# Table of minimum optical phonon frequency and effective hole mass: crystals of three elements

This table collects 8 crystals of three elements. Their minimum optical phonon frequency and effective hole mass were calculated with the unnamed code at the PBEsol level.

```
crystal  structure  min. optical phonon at Γ (cm⁻¹)  hole mass (mₑ)
SiCN2       Pmn2_1                            154.9             0.5
Ta3VO10         Pm                           -135.6             3.1
MgNb2S4       Pnnm                             58.1             0.5
Al4GaP5        I-4                            131.6             0.3
GaAgO2        P3m1                            -43.0             2.7
B6Sb5P        P31m                             97.6             0.3
Zn2SiO4       Pbam                             77.1             1.2
HfCdN2    I4_1/amd                            -49.8             0.6
```

The effective hole mass mostly runs against the minimum optical phonon frequency: when the minimum optical phonon frequency is higher, the effective hole mass is usually smaller. The trend does not hold for SiCN2 and B6Sb5P. SiCN2 has a higher minimum optical phonon frequency than B6Sb5P (154.9 cm⁻¹ and 97.6 cm⁻¹). Its effective hole mass of 0.5 mₑ is still larger than the 0.3 mₑ of B6Sb5P. Grouping the rows helps here: the crystals that contain oxygen, 3 in all, have a mean effective hole mass of 2.3 mₑ, and the others have a mean of 0.4 mₑ. Negative values in this phonon table are how the workflow reports imaginary frequencies. If one appears, the structure is not stable in the form given here.